Computed maximum gap near the Fermi level and maximum atomic spin moment for point defects in crystals that contain aluminium

The table collects PBE results from VASP for the maximum gap near the Fermi level and maximum atomic spin moment of 12 point defects in crystals that contain aluminium.

```
crystal	crystal structure	defect	max. gap near the Fermi level (eV)	max. spin moment of an atom (μB)
AlCo2O4	Imma	O vacancy (next to 2 Al and 2 Co), cell of 27 atoms	0.25	2.449
Al2InN3	Cm	Co-doped, cell of 36 atoms	0.66	2.669
Al5BN6	R3	N vacancy (site 4 of 4), cell of 47 atoms	2.67	0.092
MgAlGaO4	R3m	6.25% N	1.92	0.515
MgAl2O4	R3m	N-doped, cell of 28 atoms	3.22	0.485
AlGaO3	R32	16.7% N	2.34	0.515
Al2Ga2GeO8	C2/m	N-doped, cell of 26 atoms	1.56	0.553
Al2O3	Pbcn	Al vacancy, cell of 39 atoms	4.90	0.389
YAl2GaN4	P-42m	Y vacancy, cell of 31 atoms	1.05	0.440
Al3InO6	R3	In vacancy, cell of 39 atoms	3.40	0.430
NaAlO2	R-3m	Al vacancy, cell of 51 atoms	4.37	0.334
AlGa2InO6	R3	Al vacancy, cell of 39 atoms	2.39	0.271
```

A larger maximum gap near the Fermi level largely goes together with a smaller maximum atomic spin moment, though not for every pair of crystals. The Al vacancy in Al2O3 departs from this trend: its maximum gap near the Fermi level is larger than that of the N vacancy in Al5BN6 (4.90 eV against 2.67 eV), yet its maximum atomic spin moment is larger (0.389 μB against 0.092 μB). Crystals that contain oxygen, 9 in number, reach a mean maximum gap near the Fermi level of 2.71 eV, while the others reach 1.46 eV. With 4.90 eV, the Al vacancy in Al2O3 tops the table in maximum gap near the Fermi level, and the O vacancy in AlCo2O4 comes last with 0.25 eV.